Net spin moments per atom of crystals that contain iron: calculated values

For 10 crystals that contain iron, the net spin moments per atom were computed at the PBE+U level with GPAW 26.7.0. The values are given in the table. All calculations used structures previously relaxed with PBE. The mean atomic mass was not a result of the calculations but followed from the chemical formula.

| crystal | structure | net moment per atom (μB) | mean atomic mass (u) |
|---|---|---|---|
| Fe2OF3 | Cmcm | 1.5 | 30.78 |
| MnFeSO | Cm | 0.0 | 39.71 |
| LiFeC2O6 | R32 | 0.5 | 18.28 |
| Al2FeF9 | P-3m1 | 0.4 | 23.40 |
| TiFe2PbO6 | R3 | 0.0 | 46.28 |
| Fe2SnPbO6 | R3 | 0.0 | 53.36 |
| Fe2RuBiO6 | R3 | 0.1 | 51.77 |
| TiFe2RuO6 | R3 | 0.0 | 35.66 |
| TiFeO3 | R-3 | 0.8 | 30.34 |
| Fe3O4 | Fd-3m | 0.6 | 33.08 |

- Across the table, the net spin moment per atom mostly decreased where the mean atomic mass increased.
- The tendency did not hold for Fe2OF3 compared with LiFeC2O6: with a higher mean atomic mass (30.78 u against 18.28 u), Fe2OF3 had a larger net spin moment per atom, 1.5 μB against 0.5 μB.
- Despite a similar mean atomic mass, 30.78 u for Fe2OF3 and 30.34 u for TiFeO3, their net spin moment per atom differed markedly, at 1.5 μB and 0.8 μB.